Here we report calculated surface energy, band gap, mean nearest-neighbour distance and ionisation energy for 15 films with (11-20) faces. All values come from r2SCAN calculations run in the unnamed plane-wave code.

| crystal | crystal structure | film | surface energy (J/m²) | band gap (eV) | mean nearest-neighbour distance (Å) | ionisation energy (eV) |
|---|---|---|---|---|---|---|
| CdCN2(11-20) | R-3m | 5.3 Å | 0.59 | 2.5 | 1.4708 | 5.112 |
| BN(11-20) | wurtzite | 7.7 Å | 2.38 | 4.6 | 1.4935 | 6.882 |
| Al2O3(11-20) | R3m | 6.0 Å | 1.29 | 4.8 | 1.7714 | 6.920 |
| ScGaCu2O4(11-20) | P-3m1 | 4.6 Å | 1.20 | 1.1 | 1.8507 | 4.318 |
| GaCuO2(11-20) | R-3m | 5.9 Å | 1.12 | 1.0 | 1.8519 | 4.824 |
| NaNbO3(11-20) | R3c | 11.0 Å | 1.01 | 3.0 | 1.9644 | 6.787 |
| MgZnO2(11-20) | R-3m | 6.0 Å | 2.02 | 1.4 | 1.9902 | 5.040 |
| ScInO3(11-20) | R3c | 10.9 Å | 1.56 | 2.6 | 2.0503 | 6.805 |
| SrBi2O6(11-20) | P-31m | 11.1 Å | 1.07 | 1.3 | 2.1127 | 7.254 |
| YScInN3(11-20) | P3m1 | 10.1 Å | 2.15 | 1.3 | 2.1763 | 3.756 |
| Sc2SeC(11-20) | R3m | 9.5 Å | 0.72 | 1.0 | 2.2084 | 3.823 |
| MgCdS2(11-20) | P3m1 | 6.1 Å | 0.56 | 3.1 | 2.4209 | 6.432 |
| NaBiS2(11-20) | R-3m | 6.1 Å | 0.71 | 0.6 | 2.7723 | 4.610 |
| Pb5Te2Se2S(11-20) | R3m | 6.6 Å | 0.44 | 0.8 | 2.8006 | 4.750 |
| KBiS2(11-20) | R-3m | 10.2 Å | 0.49 | 1.4 | 2.8118 | 4.457 |

The band gap ranges from 0.6 eV for NaBiS2(11-20) to 4.8 eV for Al2O3(11-20). The band gap and the ionisation energy largely go together in this set: a larger band gap usually comes with a higher ionisation energy. One departure concerns MgCdS2(11-20) and SrBi2O6(11-20). With 3.1 eV, MgCdS2(11-20) has a larger band gap than SrBi2O6(11-20) with 1.3 eV, but its ionisation energy is lower: 6.432 eV compared with 7.254 eV.